This table collects density of states near the Fermi level, formation energy and volume per atom for 8 crystals of space group Imm2, all obtained from PBEsol calculations in VASP.

| crystal | DOS within 0.2 eV of the Fermi level (states/eV per atom) | formation energy (eV/atom) | volume per atom (Å³) |
|---|---|---|---|
| TiVMoN3 | 0.63 | -1.16 | 9.235 |
| Ti2Al2CN | 0.47 | -0.59 | 12.186 |
| FeNi2Pt2 | 1.14 | -0.08 | 12.666 |
| TaCo2Ru2Mo | 1.50 | 0.00 | 13.383 |
| NiPtRuSi6 | 0.25 | -0.48 | 14.515 |
| SrCuPbO3 | 0.13 | -1.54 | 14.546 |
| Ga5P3N2 | 0.01 | -0.32 | 16.162 |
| Si4SnC | 0.24 | 0.35 | 18.290 |

Of all entries, TaCo2Ru2Mo has the highest density of states near the Fermi level (1.50 states/eV per atom). The lowest belongs to Ga5P3N2 (0.01 states/eV per atom). Crystals with a higher density of states near the Fermi level mostly have a smaller volume per atom. One exception is TaCo2Ru2Mo against TiVMoN3: TaCo2Ru2Mo has the higher density of states near the Fermi level (1.50 states/eV per atom against 0.63 states/eV per atom), yet its volume per atom is larger (13.383 Å³ against 9.235 Å³).